In this example, 16 point defects in crystals that contain aluminium are compared. Their maximum shift of a host atom, defect formation energy and maximum gap near the Fermi level were calculated with PBEsol, using the unnamed plane-wave code.

```
crystal       crystal structure                                                                                    defect  max. shift of a host atom (Å)  defect formation energy (eV)  max. gap near the Fermi level (eV)
AlGa2SbP2                  Imm2                P interstitial, −2.25% biaxial strain in the (001) plane, cell of 31 atoms                           1.02                          2.30                                0.46
Mg2AlInP2O10               P2_1                                                         Li interstitial, cell of 33 atoms                           0.68                         -0.28                                3.12
Al2H2SO3                      –                                         Al vacancy (4-fold site), sheet, cell of 31 atoms                           0.52                          6.45                                2.53
ScAl2GaN4                    Pm                   H interstitial, +3% biaxial strain in the (010) plane, cell of 33 atoms                           0.33                          1.59                                2.29
LiAlO2                 P4_12_12                                                              Al vacancy, cell of 31 atoms                           0.31                         13.16                                4.20
Al4Ga3P7                    R3m                                                Ga vacancy (site 2 of 3), cell of 41 atoms                           0.24                          4.51                                0.89
AlGaSbP                      Cm             P-on-Sb antisite, −1.5% biaxial strain in the (10-10) plane, cell of 36 atoms                           0.22                         -0.94                                0.34
Al2GaInO6                    R3                                         In-on-Al antisite (site 1 of 2), cell of 40 atoms                           0.19                          4.71                                3.00
Al2SbAs                    P3m1                                         As-on-Sb antisite (site 3 of 3), cell of 48 atoms                           0.19                         -0.68                                0.45
Ga3AlAs4                     Cm  As-on-Ga antisite (site 2 of 3), +1% biaxial strain in the (001) plane, cell of 32 atoms                           0.18                          1.94                                0.40
YAlO3                      Imma                                                               Y vacancy, cell of 39 atoms                           0.17                         12.86                                4.53
Al3GaO6                      Cm                                                Al vacancy (site 2 of 3), cell of 29 atoms                           0.15                         12.40                                3.53
Al4SnO8                    C2/m                                                O vacancy (next to 1 Al), cell of 25 atoms                           0.10                          4.89                                2.20
AlIn2Cu3O6                 C2/m                                         Al-on-Cu antisite (4-fold site), cell of 36 atoms                           0.10                         -0.74                                0.46
Al5GaAs3P3                 P3m1                                          As-on-P antisite (site 3 of 3), cell of 48 atoms                           0.06                          0.27                                1.17
Al4GaSbAs4                  R3m                                         Ga-on-Al antisite (site 3 of 4), cell of 40 atoms                           0.01                          0.27                                0.42
```

The maximum gap near the Fermi level ranges from 0.34 eV for the P-on-Sb antisite in AlGaSbP to 4.53 eV for the Y vacancy in YAlO3. A larger maximum gap near the Fermi level mostly goes with a higher defect formation energy in this table, but not in every case. An exception to this tendency is formed by the Li interstitial in Mg2AlInP2O10 and the Ga vacancy in Al4Ga3P7. The maximum gap near the Fermi level of the Li interstitial in Mg2AlInP2O10 is larger (3.12 eV against 0.89 eV), yet its defect formation energy (-0.28 eV) is lower than that of the Ga vacancy in Al4Ga3P7 (4.51 eV). The table can be split into the 8 crystals that contain oxygen and the rest. The mean maximum gap near the Fermi level is 2.95 eV for the first group and 0.80 eV for the second.